Minimum direct gaps of crystals that contain antimony

What follows are calculated minimum direct gaps for 19 crystals that contain antimony. I did the calculations in VASP at the r2SCAN level. The atomic positions and cells were taken from a prior PBEsol relaxation. I added the mean atomic mass for comparison, but it comes straight from the formula rather than from the calculations.

```
crystal     structure  minimum direct gap (eV)  mean atomic mass (u)
Li7SbO6            R3                    4.487                  19.0
CaSb2O6         P-31m                    3.728                  42.2
LiZr2SbO6        C2/m                    2.758                  40.7
ScSbO4       I4_1/amd                    2.757                  38.5
AuSbP2O7           C2                    2.682                  44.8
Cs3Sb2Cl9        P321                    2.538                  68.7
KNa4CuSb2        R-3m                    1.494                  54.8
Al5InSb6         C222                    1.462                  81.7
IrSbTe         Pca2_1                    0.999                 147.2
Al2InSb3         P3m1                    0.895                  89.0
RuSbTe         P2_1/c                    0.891                 116.8
NaTlSb2Se4       C2/m                    0.879                  98.3
Al5Sb2AsN2         C2                    0.642                  48.1
AlGa3Sb4           Cm                    0.619                  90.4
AlInSbAs         Pmm2                    0.600                  84.6
SrCd2Sb2        P-3m1                    0.431                 111.2
In5SbAs2P2       Imm2                    0.231                  90.8
Ag3SbO3         I-43m                    0.210                  70.5
GaInSbAs         P3m1                    0.161                  95.3
```

I get the largest minimum direct gap for Li7SbO6 (4.487 eV) and the smallest minimum direct gap for GaInSbAs (0.161 eV). There is a loose tendency for crystals with a higher mean atomic mass to have a smaller minimum direct gap. One case that goes against this is IrSbTe and Ag3SbO3: IrSbTe has the higher mean atomic mass of the two (147.2 u against 70.5 u), yet its minimum direct gap of 0.999 eV is larger than the 0.210 eV of Ag3SbO3. Split by whether they contain oxygen, the crystals give mean minimum direct gaps of 2.770 eV (those 6) and 0.911 eV (the rest).